Calculated minimum optical phonon frequency and maximum zone-centre phonon frequency without LO shift are given here for 8 crystals that contain lead. The method is MACE-MPA-0, and the program is MACE. No calculation enters the mean atomic mass. It is fixed by the composition.

<table>
<tr><th>crystal</th><th>structure</th><th>min. optical phonon at Γ (cm⁻¹)</th><th>mean atomic mass (u)</th><th>max. phonon at Γ, no LO shift (cm⁻¹)</th></tr>
<tr><td>HgPb5Te6</td><td>P-6m2</td><td>17.44</td><td>166.85</td><td>110.79</td></tr>
<tr><td>Pb2TeSe</td><td>P4mm</td><td>-40.36</td><td>155.24</td><td>99.72</td></tr>
<tr><td>Ni3PtPb4</td><td>R3m</td><td>-60.95</td><td>149.99</td><td>147.79</td></tr>
<tr><td>MgSnPbTe3</td><td>P3m1</td><td>41.62</td><td>122.17</td><td>199.03</td></tr>
<tr><td>NbRuPb2O6</td><td>I4/m</td><td>-51.07</td><td>70.44</td><td>665.10</td></tr>
<tr><td>GePb2O6</td><td>C222</td><td>-104.51</td><td>64.78</td><td>730.23</td></tr>
<tr><td>Li2MgPb</td><td>Heusler</td><td>111.82</td><td>61.35</td><td>283.27</td></tr>
<tr><td>Mg4SiPb</td><td>R3m</td><td>59.73</td><td>55.42</td><td>231.78</td></tr>
</table>

At 730.23 cm⁻¹, GePb2O6 has the highest maximum zone-centre phonon frequency without LO shift in the table. At the other end stands Pb2TeSe, with 99.72 cm⁻¹. Where the maximum zone-centre phonon frequency without LO shift is higher, the mean atomic mass is usually lower. One exception is NbRuPb2O6. Its maximum zone-centre phonon frequency without LO shift of 665.10 cm⁻¹ exceeds the 231.78 cm⁻¹ of Mg4SiPb. Its mean atomic mass, 70.44 u, is nevertheless higher than the 55.42 u of Mg4SiPb. In this table, a phonon frequency below zero is an imaginary frequency. The structure in this form is then not stable.